For 16 crystals that contain iron, the density, net spin moment per atom, formation energy and mean nearest-neighbour distance were calculated with PBEsol in SIESTA 5.4.2. The values are collected in the following table.

| crystal | structure | density (g/cm³) | net moment per atom (μB) | formation energy (eV/atom) | mean nearest-neighbour distance (Å) |
|---|---|---|---|---|---|
| SrFePbBi | I4/mmm | 8.48 | 0.000 | −0.10 | 2.99 |
| MnFeSn4 | I422 | 8.63 | 0.639 | −0.02 | 2.74 |
| FePd | R-3m | 10.14 | 1.612 | 0.03 | 2.64 |
| Fe2CoPt | I4/mmm | 12.46 | 1.819 | −0.08 | 2.58 |
| Fe2Co3Pd3 | P4mm | 10.23 | 1.466 | −0.01 | 2.51 |
| Fe2Co3 | C2/m | 8.88 | 1.954 | 0.05 | 2.45 |
| MnFe5Co4 | P4/mmm | 8.62 | 2.094 | 0.00 | 2.42 |
| Fe4Co5Ni | Cmmm | 8.76 | 1.968 | 0.02 | 2.41 |
| Ba2TaFeO6 | Fm-3m | 7.63 | 0.499 | −2.83 | 2.17 |
| FePb2O3 | Immm | 9.52 | 0.511 | −1.10 | 2.14 |
| FeSbO4 | I-4m2 | 5.23 | 0.000 | −1.24 | 2.01 |
| NbFeO4 | I-4m2 | 4.83 | 0.000 | −2.16 | 1.97 |
| FeB | Pnma | 7.10 | 0.571 | −0.47 | 1.96 |
| ScFe2RuO6 | R3 | 5.65 | 0.100 | −1.84 | 1.95 |
| Fe5NiO8 | R-3m | 5.38 | 1.628 | −1.21 | 1.93 |
| MnAl2FeF10 | C2/m | 3.50 | 0.643 | −3.07 | 1.83 |

A crystal with a higher density usually also has a higher formation energy, with some exceptions. One counterexample is Fe2CoPt, whose density of 12.46 g/cm³ is higher than that of Fe2Co3 (8.88 g/cm³). Its formation energy of −0.08 eV/atom is nevertheless lower than the 0.05 eV/atom found for Fe2Co3.